Table: maximum shift of a host atom, defect formation energy and outward shift of the neighbours for point defects in crystals that contain germanium

The table lists 7 point defects in crystals that contain germanium. For each, the maximum shift of a host atom, defect formation energy and outward shift of the neighbours come from PET-OMAD-S calculations run in UPET.

```
crystal   crystal structure                                             defect  max. shift of a host atom (Å)  defect formation energy (eV)  mean outward shift of neighbours (Å)
Si2GeC                 P3m1  Si-on-Ge antisite (site 1 of 3), cell of 36 atoms                           0.03                        -0.239                                   0.0
CaGaGe             P6_3/mmc        Ca vacancy (next to 6 Ge), cell of 35 atoms                           0.05                         2.673                                   0.0
Si7Ge                    R3                Si-on-Ge antisite, cell of 32 atoms                           0.06                        -0.172                                   0.0
Ru4Si3Ge                 R3                Ru-on-Ge antisite, cell of 32 atoms                           0.23                         2.179                                   0.0
Ge3C                   P3m1          C vacancy (site 1 of 2), cell of 31 atoms                           0.31                         0.235                                  -0.1
Ge3SnTe4                 Cm                       Sn vacancy, cell of 31 atoms                           0.33                         0.696                                   0.0
SiGe7                 P-4m2         Ge vacancy (site 3 of 4), cell of 31 atoms                           0.44                         2.162                                  -0.4
```

- The Ge vacancy in SiGe7 has the largest maximum shift of a host atom in the table (0.44 Å). The smallest maximum shift of a host atom belongs to the Si-on-Ge antisite in Si2GeC (0.03 Å).
- On the whole, the outward shift of the neighbours is smaller where the maximum shift of a host atom is larger.
- Compare the Sn vacancy in Ge3SnTe4 with the C vacancy in Ge3C: maximum shift of a host atom 0.33 Å against 0.31 Å, outward shift of the neighbours 0.0 Å against -0.1 Å. The maximum shift of a host atom of the Sn vacancy in Ge3SnTe4 is larger, and still its outward shift of the neighbours is larger.

The energies given are for neutral defects, and the atoms added or removed are exchanged with the pure elements.